Notes on point defects in crystals that contain caesium: outward shift of the neighbours, defect formation energy and maximum shift of a host atom

The following 12 point defects in crystals that contain caesium were calculated with SevenNet-0. The program was SevenNet. The table shows their outward shift of the neighbours, defect formation energy and maximum shift of a host atom.

```
crystal      crystal structure                                                                            defect  mean outward shift of neighbours (Å)  defect formation energy (eV)  max. shift of a host atom (Å)
Cs2PtCl6                 Fm-3m                                                      Cs vacancy, cell of 35 atoms                                 0.053                           4.3                           0.06
Cs2ScCoBr6               P-3m1                                                      Cs vacancy, cell of 29 atoms                                 0.031                           2.1                           0.07
Cs3RbF4                  Pm-3m                                        F vacancy (next to 6 Cs), cell of 31 atoms                                 0.136                           3.6                           0.14
CsRbClF                   P4mm                                                      Cl vacancy, cell of 31 atoms                                 0.040                           2.5                           0.16
CsFeS2                    Immm                                                      Fe vacancy, cell of 31 atoms                                 0.030                           2.8                           0.17
Cs2SnI6                  Fm-3m                                                      Sn vacancy, cell of 35 atoms                                -0.102                           4.0                           0.23
CsRb4Ca2As3             I4/mmm                                        As vacancy (4-fold site), cell of 29 atoms                                 0.231                           2.6                           0.24
CsRbI2                    R-3m                                                      Rb vacancy, cell of 27 atoms                                 0.260                           2.4                           0.28
CsHgF3                  P4/mmm  F vacancy (site 1 of 2), +2% biaxial strain in the (001) plane, cell of 29 atoms                                 0.001                           2.6                           0.37
CsLiSO4                   P6_3                                         O vacancy (5-fold site), cell of 27 atoms                                -0.062                           3.1                           0.53
CsAlO2                   Fd-3m                                                      Al vacancy, cell of 31 atoms                                 0.148                          12.3                           0.71
CsNaH2O2                    Pm                                         O vacancy (6-fold site), cell of 47 atoms                                -1.190                           3.6                           1.19
```

Knowing the outward shift of the neighbours of a crystal in this table does not tell us much about its maximum shift of a host atom.

We treat neutral defects only. The energies assume that atoms are exchanged with the pure elements.